Band gaps of crystals of space group P3m1

I used Quantum ESPRESSO 7.5 with r2SCAN to calculate the band gaps of 6 crystals of space group P3m1, and the table lists the results. Before these calculations, I relaxed the crystal structures with PBE. I obtained the mean atomic mass from the formula, not from the calculations.

| crystal | mean atomic mass (u) | band gap (eV) |
|---|---|---|
| CaZnCdS3 | 52.34 | 1.9 |
| MnCoPt | 102.98 | 0.0 |
| MnCoPd | 73.43 | 0.0 |
| MnCoNi | 57.52 | 0.0 |
| CsScWMoO8 | 48.80 | 4.2 |
| LaYO3 | 55.16 | 4.5 |

- Crystals that contain manganese, of which there are 3, average 0.0 eV in band gap, while the others average 3.5 eV.
- As a tendency, the mean atomic mass and the band gap run in opposite directions: the crystals whose mean atomic mass is higher mostly have a band gap that is smaller.
- The tendency does not hold for LaYO3 and CaZnCdS3. The mean atomic mass is 55.16 u for LaYO3 and 52.34 u for CaZnCdS3, so it is higher for LaYO3, whereas the band gap of LaYO3 (4.5 eV) is larger than that of CaZnCdS3 (1.9 eV).